The table lists the effective electron mass and effective hole mass of 11 crystals of space group R-3m, calculated with PBE in ABINIT.

| crystal | electron mass (mₑ) | hole mass (mₑ) |
|---|---|---|
| CaCN2 | 0.622 | 0.88 |
| AlAuO2 | 0.529 | 0.46 |
| KLi6BiO6 | 0.503 | 1.76 |
| RbLi6BiO6 | 0.475 | 1.76 |
| NaLi6BiO6 | 0.469 | 1.76 |
| CsLi6BiO6 | 0.438 | 1.75 |
| CsPt2Se3 | 0.412 | 1.12 |
| Y2ScInN4 | 0.408 | 0.56 |
| Al4C3 | 0.347 | 0.72 |
| Cs2Al2SO3 | 0.346 | 1.88 |
| B6Sb | 0.218 | 0.53 |

CaCN2 marks the upper end of the effective electron mass range with 0.622 mₑ, and B6Sb the lower end with 0.218 mₑ. Effective hole mass and effective electron mass show no consistent trend with respect to each other here. Replacing one element by the next one down its group does not shift the effective electron mass consistently: NaLi6BiO6 0.469 mₑ, KLi6BiO6 0.503 mₑ, RbLi6BiO6 0.475 mₑ, CsLi6BiO6 0.438 mₑ.